Calculations with r2SCAN in VASP 6.6.1 gave the maximum zone-centre phonon frequency without LO shift, density, band gap and minimum optical phonon frequency shown below for 16 crystals of space group R3m.

\begin{tabular}{lrrrr}
\hline
crystal & max. phonon at Γ, no LO shift (cm⁻¹) & density (g/cm³) & band gap (eV) & min. optical phonon at Γ (cm⁻¹) \\
\hline
Al2O3 & 876 & 3.8 & 5.085 & 235.3 \\
MgCdS2 & 340 & 3.5 & 2.419 & 65.2 \\
Al4GaAsP4 & 478 & 3.0 & 1.726 & 60.0 \\
MgCdO2 & 577 & 5.0 & 1.184 & 87.8 \\
MnCdS2 & 305 & 4.0 & 1.065 & 65.0 \\
K4CdAsP & 335 & 2.4 & 1.061 & 42.9 \\
GePbTeS & 201 & 6.6 & 0.885 & 48.3 \\
MgHgSe2 & 271 & 5.7 & 0.636 & 33.2 \\
MgHgTe2 & 243 & 5.8 & 0.597 & 27.9 \\
AlCuSeS & 533 & 4.1 & 0.526 & 63.0 \\
Mg2AsBr & 350 & 2.9 & 0.520 & 50.5 \\
Cu3AsSe3S & 294 & 5.4 & 0.000 & 57.6 \\
CdHgTeSe & 173 & 6.7 & 0.000 & 22.0 \\
Hg2TeS & 235 & 7.6 & 0.000 & 16.1 \\
AlInBi2 & 281 & 6.5 & 0.000 & 28.9 \\
AlBSb2 & 554 & 4.9 & 0.000 & 63.2 \\
\hline
\end{tabular}

- Of all entries, Al2O3 has the highest maximum zone-centre phonon frequency without LO shift (876 cm⁻¹). The lowest belongs to CdHgTeSe (173 cm⁻¹).
- The minimum optical phonon frequency and the maximum zone-centre phonon frequency without LO shift tend to rise together. Where the minimum optical phonon frequency is higher, the maximum zone-centre phonon frequency without LO shift is mostly higher.
- The tendency does not hold for MgCdS2 and AlCuSeS. Although MgCdS2 has the higher minimum optical phonon frequency, 65.2 cm⁻¹ against 63.0 cm⁻¹, its maximum zone-centre phonon frequency without LO shift of 340 cm⁻¹ is lower than the 533 cm⁻¹ of AlCuSeS.
- Another deviation occurs between MnCdS2 and Al4GaAsP4. The minimum optical phonon frequency is higher for MnCdS2 (65.0 cm⁻¹) than for Al4GaAsP4 (60.0 cm⁻¹), whereas the maximum zone-centre phonon frequency without LO shift is lower for MnCdS2 (305 cm⁻¹) than for Al4GaAsP4 (478 cm⁻¹).
- For the 5 crystals that contain aluminium, the mean maximum zone-centre phonon frequency without LO shift is 544 cm⁻¹, compared with 302 cm⁻¹ for the others.